Below are 17 crystals of the WC type with their formation energy, Fermi velocity, lattice parameter c and mean nearest-neighbour distance. All values are calculated: PBEsol, run in VASP.

| crystal | formation energy (eV/atom) | mean Fermi velocity (×10⁵ m/s) | c (Å) | mean nearest-neighbour distance (Å) |
|---|---|---|---|---|
| ErSc | 0.05 | 0.71 | 5.39 | 3.3209 |
| ZrN | -1.57 | 3.19 | 2.89 | 2.3039 |
| AuRu | 0.52 | 3.27 | 4.60 | 2.7596 |
| ZnCo | 0.04 | 2.57 | 4.10 | 2.5268 |
| AgRu | 0.59 | 3.37 | 4.73 | 2.6988 |
| LuTe | -1.18 | 3.80 | 3.94 | 3.0138 |
| WSi | -0.14 | 4.86 | 3.50 | 2.5090 |
| YNb | 0.49 | 2.88 | 5.23 | 3.1492 |
| CuRu | 0.34 | 3.71 | 4.30 | 2.6070 |
| NbCo | 0.19 | 3.19 | 4.19 | 2.6336 |
| AlP | -0.17 | 11.54 | 3.03 | 2.5441 |
| MgCo | 0.35 | 2.43 | 4.24 | 2.6479 |
| NbNi | 0.06 | 4.06 | 4.26 | 2.6616 |
| CuAg | 0.13 | 11.10 | 4.34 | 2.6900 |
| PtRu | 0.12 | 3.67 | 4.38 | 2.7010 |
| CdCo | 0.44 | 2.35 | 4.42 | 2.7353 |
| CdHg | 0.00 | 12.19 | 4.57 | 2.9936 |

Crystals with a larger lattice parameter c mostly have a larger mean nearest-neighbour distance too. CuAg and LuTe go against this. CuAg has the larger lattice parameter c (4.34 Å against 3.94 Å), yet its mean nearest-neighbour distance is smaller: 2.6900 Å against 3.0138 Å.